The table below lists the band gap, ionisation energy and electron affinity of 17 films with (11-20) faces, calculated with LDA in SIESTA.

| crystal | crystal structure | film | band gap (eV) | ionisation energy (eV) | electron affinity (eV) |
|---|---|---|---|---|---|
| SrCdF4(11-20) | R-3m | 7.9 Å | 4.083 | 6.769 | 2.69 |
| Zn2SeS(11-20) | R3m | 7.9 Å | 2.452 | 6.017 | 3.56 |
| CdHgS2(11-20) | R3m | 8.3 Å | 1.320 | 5.829 | 4.51 |
| AlP(11-20) | wurtzite | 7.7 Å | 1.821 | 5.825 | 4.00 |
| MgCdTeS(11-20) | R3m | 6.5 Å | 1.993 | 5.752 | 3.76 |
| In2SbP(11-20) | P3m1 | 4.3 Å | 1.566 | 5.297 | 3.73 |
| InSb(11-20) | wurtzite | 4.6 Å | 1.336 | 5.086 | 3.75 |
| Li2S(11-20) | P6_3/mmc | 9.7 Å | 3.006 | 5.037 | 2.03 |
| MgPbTeSe(11-20) | R3m | 8.5 Å | 1.373 | 5.027 | 3.65 |
| In2SiS(11-20) | R3m | 8.5 Å | 0.393 | 4.898 | 4.51 |
| GeSnTeSe(11-20) | R3m | 4.2 Å | 0.830 | 4.837 | 4.01 |
| CaPbTe2(11-20) | – | 9 Å, Te at the surface | 1.426 | 4.819 | 3.39 |
| Ge3Sn(11-20) | R3m | 6.4 Å, H-capped | 1.036 | 4.698 | 3.66 |
| CaPbTeS(11-20) | – | 9 Å, S at the surface | 1.446 | 4.663 | 3.22 |
| GeSn2C(11-20) | P3m1 | 7.9 Å | 0.347 | 4.636 | 4.29 |
| ScInN2(11-20) | P3m1 | 5.3 Å | 0.946 | 4.552 | 3.61 |
| VTlC2(11-20) | R3m | 7.0 Å | 0.179 | 4.156 | 3.98 |

Sorting the table by band gap shows the ionisation energy mostly increasing along with it. The trend has exceptions. Li2S(11-20) has a larger band gap than CdHgS2(11-20) (3.006 eV against 1.320 eV), yet its ionisation energy, 5.037 eV, is lower than that of CdHgS2(11-20), 5.829 eV. Likewise, CaPbTeS(11-20) has a larger band gap than In2SiS(11-20) (1.446 eV and 0.393 eV), and yet the ionisation energy is lower for CaPbTeS(11-20), with 4.663 eV as opposed to 4.898 eV for In2SiS(11-20). For the other crystals the mean ionisation energy is 4.968 eV, whereas the 3 crystals that contain cadmium average 6.117 eV. The highest ionisation energy in the table, 6.769 eV, is found for SrCdF4(11-20). At the other end, VTlC2(11-20) has the lowest ionisation energy, 4.156 eV.